## Films with (110) faces: electron affinity, band gap and ionisation energy

The table below lists the electron affinity, band gap and ionisation energy of 10 films with (110) faces, all calculated with PBE in GPAW.

```
crystal       crystal structure                     film  electron affinity (eV)  band gap (eV)  ionisation energy (eV)
BP(110)             zinc blende                   11.3 Å                     5.3           0.25                     5.6
Li2S(110)          antifluorite                    6.0 Å                     2.1           3.17                     5.3
ZnTe(110)           zinc blende                   13.1 Å                     3.6           1.56                     5.2
MgO(110)                      –  10 Å, Mg at the surface                     2.6           2.07                     4.7
LiCuH2(110)               I-42d                    6.0 Å                     2.6           1.66                     4.3
Zn2TeSe(110)                  –   9 Å, Se at the surface                     4.1           1.33                     5.4
GaCuSe2(110)              I-42d                    8.1 Å                     4.2           0.99                     5.1
AgInTe2(110)              I-42d                    9.3 Å                     4.2           0.98                     5.2
In2Se3(110)                Imm2                    3.9 Å                     4.1           1.69                     5.7
InHO2(110)               Pmn2_1                   13.6 Å                     5.2           1.39                     6.6
```

Taken as a whole, the entries with a larger electron affinity show a smaller band gap in most cases. A case that does not fit is the comparison of In2Se3(110) (electron affinity 4.1 eV, band gap 1.69 eV) with ZnTe(110) (electron affinity 3.6 eV, band gap 1.56 eV), where the larger electron affinity is accompanied by a larger band gap. Among the crystals listed, BP(110) has the largest electron affinity, at 5.3 eV, while Li2S(110) has the smallest, at 2.1 eV. A mean electron affinity of 4.5 eV is found for the 3 crystals that contain indium, against 3.5 eV for all other entries.